Using GPAW with PBEsol, the band gap, formation energy, mean nearest-neighbour distance and effective electron mass were calculated for 13 crystals that contain barium, and the results are gathered in the table.

```
crystal,structure,band gap (eV),formation energy (eV/atom),mean nearest-neighbour distance (Å),electron mass (mₑ)
Ba4ZrTi2SnO12,Pmm2,2.711,-3.02,2.125,2.266
Ba2ZnWO6,Fm-3m,2.934,-2.52,2.135,1.450
BaSrTiSnO6,P4/mmm,1.705,-2.75,2.144,0.642
Ba3WO6,R-3,3.010,-2.69,2.147,0.946
BaTiO3,cubic perovskite,1.769,-3.18,2.156,0.563
Ba3Hf2TiO9,P4/mmm,1.843,-3.32,2.197,0.688
BaSrHf2O6,Cmmm,3.511,-3.39,2.211,0.471
BaCaZr2O6,P4/mmm,3.206,-3.29,2.224,0.487
BaSrZrHfO6,F-43m,3.376,-3.37,2.245,0.474
BaCaO2,P-6m2,2.543,-2.63,2.523,0.622
BaF2,fluorite,6.723,-3.87,2.669,0.485
Ba4Y2ScInSe10,Cm,1.343,-1.78,2.809,0.419
BaTeSe,Fmmm,0.319,-1.24,2.879,0.350
```

Broadly, crystals with a larger mean nearest-neighbour distance tend to have a smaller effective electron mass. Still, there are departures from the trend, such as BaCaO2 and BaSrHf2O6. Here BaCaO2 has the larger mean nearest-neighbour distance, at 2.523 Å against 2.211 Å, while its effective electron mass is larger, at 0.622 mₑ against 0.471 mₑ. Although Ba2ZnWO6 and BaTiO3 are almost identical in mean nearest-neighbour distance (2.135 Å versus 2.156 Å), they differ noticeably in effective electron mass (1.450 mₑ versus 0.563 mₑ). The largest mean nearest-neighbour distance in the table belongs to BaTeSe (2.879 Å), and the smallest to Ba4ZrTi2SnO12 (2.125 Å).